Calculations with SevenNet-0 in SevenNet supplied the mean nearest-neighbour distance, elastic constant C13 and Debye temperature shown here for 9 crystals of space group P4/mmm.

| crystal | mean nearest-neighbour distance (Å) | C13 (GPa) | elastic Debye temperature (K) |
|---|---|---|---|
| ZrTiC2 | 2.27 | 99 | 762.51 |
| Fe3CoNi2 | 2.51 | 120 | 367.34 |
| SnPb3Te3Se | 3.17 | 11 | 172.48 |
| LiNiO2 | 1.95 | 87 | 589.64 |
| CoCuMo2 | 2.61 | 303 | 289.87 |
| NaPbO2 | 2.28 | 30 | 341.08 |
| ZrHfCN | 2.32 | 131 | 515.70 |
| SnPb3S4 | 2.96 | 19 | 201.57 |
| MgZnTe2 | 2.94 | 41 | 229.66 |

SnPb3Te3Se has the largest mean nearest-neighbour distance in the table, at 3.17 Å, and LiNiO2 the smallest, at 1.95 Å. Crystals with a higher Debye temperature mostly have a smaller mean nearest-neighbour distance, though there are exceptions. For ZrTiC2 (Debye temperature 762.51 K, mean nearest-neighbour distance 2.27 Å) and LiNiO2 (Debye temperature 589.64 K, mean nearest-neighbour distance 1.95 Å), the tendency fails: the higher Debye temperature belongs to ZrTiC2, yet its mean nearest-neighbour distance is larger.